Worked example: density and lattice parameter a of crystals of space group R3 that contain sulfur

Here are 12 crystals of space group R3 that contain sulfur together with their density and lattice parameter a. These values are calculated, not measured: the method is PBE, and the program is CP2K 2026.2.

| crystal | density (g/cm³) | a (Å) |
|---|---|---|
| Pd4Te7S | 7.52 | 9.435 |
| Pd4Te3S5 | 6.54 | 8.623 |
| Pd4Se3S5 | 6.01 | 8.650 |
| Pd4TeS7 | 5.69 | 8.630 |
| LuAlGa2S6 | 4.46 | 6.336 |
| AlGaIn2S6 | 4.20 | 6.431 |
| AlGa2InS6 | 4.05 | 6.304 |
| Li2TaVS6 | 3.90 | 6.257 |
| Na2TaNbS6 | 3.87 | 6.742 |
| Ca2ZrHfS6 | 3.76 | 6.824 |
| ScAlGaInS6 | 3.72 | 6.344 |
| Al3GaS6 | 3.19 | 6.120 |

As a rule, density and lattice parameter a move together in this table. A higher density tends to come with a larger lattice parameter a, though not in every case. Compare LuAlGa2S6 and Ca2ZrHfS6. LuAlGa2S6 has the higher density, 4.46 g/cm³ against 3.76 g/cm³. But its lattice parameter a, 6.336 Å, is smaller than the 6.824 Å of Ca2ZrHfS6.

Here is one more exception to the tendency. Compare Li2TaVS6 (density: 3.90 g/cm³, lattice parameter a: 6.257 Å) with ScAlGaInS6 (density: 3.72 g/cm³, lattice parameter a: 6.344 Å). Of the two, Li2TaVS6 has the higher density, but its lattice parameter a is smaller. Reading down the density column, Pd4Te7S has the highest value at 7.52 g/cm³, and Al3GaS6 has the lowest at 3.19 g/cm³. As a rule, PBE slightly overestimates volumes and therefore slightly underestimates densities.